## Results for sheets that contain hafnium: electron affinity, band gap and ionisation energy

Below are electron affinity, band gap and ionisation energy for 10 sheets that contain hafnium, as obtained from calculations with HSE06 in VASP. All structures were first relaxed with PBE+D3(BJ) and then used as input.

```
crystal	form	electron affinity (eV)	band gap (eV)	ionisation energy (eV)
HfSeS	single layer	4.77	1.451	6.22
HfSe2	2 layers	4.85	1.096	5.95
ZrHfS4	2 layers	5.07	1.835	6.90
Hf3TiS8	2 layers	5.28	1.440	6.72
Hf2SeS3	2 layers	4.94	1.524	6.47
Hf3SeS5	2 layers	4.91	1.784	6.69
ZrHf3Se8	2 layers	4.91	1.038	5.95
HfTiN2Cl2	2 layers	4.80	2.189	6.99
HfS2	3 layers	4.97	1.905	6.88
HfSnSe2S2	2 layers	6.21	0.177	6.30
```

In this table, electron affinity and ionisation energy appear unrelated.